Please find below the ionisation energy and band gap of 13 films with (100) faces, which I calculated with PBE+D3(BJ) in CP2K. The crystal structures had been relaxed beforehand with PBEsol.

```json
[
  {"crystal": "Ga3In2As4P(100)", "crystal structure": "I-4m2", "film": "8.2 Å", "ionisation energy (eV)": 4.9, "band gap (eV)": 1.0},
  {"crystal": "AlGa4P5(100)", "crystal structure": "I-4m2", "film": "3.9 Å", "ionisation energy (eV)": 5.7, "band gap (eV)": 1.9},
  {"crystal": "Al3AsP2(100)", "crystal structure": "Imm2", "film": "3.9 Å", "ionisation energy (eV)": 6.1, "band gap (eV)": 2.2},
  {"crystal": "Ga2InN3(100)", "crystal structure": "Cmc2_1", "film": "14.9 Å", "ionisation energy (eV)": 6.0, "band gap (eV)": 1.2},
  {"crystal": "Mg2Sn3O8(100)", "crystal structure": "C2/m", "film": "4.9 Å", "ionisation energy (eV)": 6.0, "band gap (eV)": 2.7},
  {"crystal": "LaTeF(100)", "crystal structure": "P4/nmm", "film": "4.3 Å", "ionisation energy (eV)": 5.4, "band gap (eV)": 2.0},
  {"crystal": "K2MgCl4(100)", "crystal structure": "I4/mmm", "film": "4.9 Å", "ionisation energy (eV)": 6.6, "band gap (eV)": 4.7},
  {"crystal": "KLaC2O6(100)", "crystal structure": "Pmn2_1", "film": "10.2 Å", "ionisation energy (eV)": 5.8, "band gap (eV)": 3.5},
  {"crystal": "AlInAg2Se4(100)", "crystal structure": "I-4", "film": "12.0 Å", "ionisation energy (eV)": 5.7, "band gap (eV)": 0.4},
  {"crystal": "CuSbS2(100)", "crystal structure": "Pnma", "film": "6.0 Å", "ionisation energy (eV)": 4.9, "band gap (eV)": 0.3},
  {"crystal": "Ga2InAs3(100)", "crystal structure": "Imm2", "film": "6.1 Å", "ionisation energy (eV)": 4.9, "band gap (eV)": 0.3},
  {"crystal": "Zn2HgSe3(100)", "crystal structure": "Imm2", "film": "4.1 Å", "ionisation energy (eV)": 5.6, "band gap (eV)": 1.9},
  {"crystal": "KAgTe(100)", "crystal structure": "P4/nmm", "film": "11.8 Å", "ionisation energy (eV)": 3.3, "band gap (eV)": 0.7}
]
```

Crystals with a larger band gap tend, on the whole, to have a higher ionisation energy as well. This does not hold for LaTeF(100) and Ga2InN3(100). The band gap of LaTeF(100) is larger, at 2.0 eV against 1.2 eV, but its ionisation energy is lower, at 5.4 eV against 6.0 eV. Averaged over the 3 crystals that contain potassium, the band gap is 3.0 eV. For the remaining crystals it is 1.4 eV.